### Calculated minimum direct gaps across crystals of two elements

GPAW was used to compute the minimum direct gaps of 8 crystals of two elements with PBEsol. The table collects the results. The atom positions and cell shapes come from an earlier relaxation with r2SCAN+D3(BJ). Unlike the other values, the mean atomic mass is fixed by the formula alone.

\begin{tabular}{lrrr}
\hline
crystal & structure & mean atomic mass (u) & minimum direct gap (eV) \\
\hline
InS & P6\_3/mmc & 73.44 & 0.74 \\
HfS3 & P2\_1/m & 68.67 & 1.04 \\
MoSe2 & P6\_3/mmc & 84.63 & 1.37 \\
WSe2 & P6\_3/mmc & 113.93 & 1.49 \\
MoS2 & R3m & 53.36 & 1.68 \\
HfS2 & CdI2 type & 80.87 & 1.75 \\
PtO2 & CdI2 type & 75.69 & 1.91 \\
MoF6 & Pnma & 29.99 & 3.80 \\
\hline
\end{tabular}

In this set, the mean atomic mass does not track the minimum direct gap. The two seem unrelated. The minimum direct gap ranges from 0.74 eV for InS up to 3.80 eV for MoF6. On average, the minimum direct gap is 2.28 eV for the 3 crystals that contain molybdenum, and 1.39 eV for the others.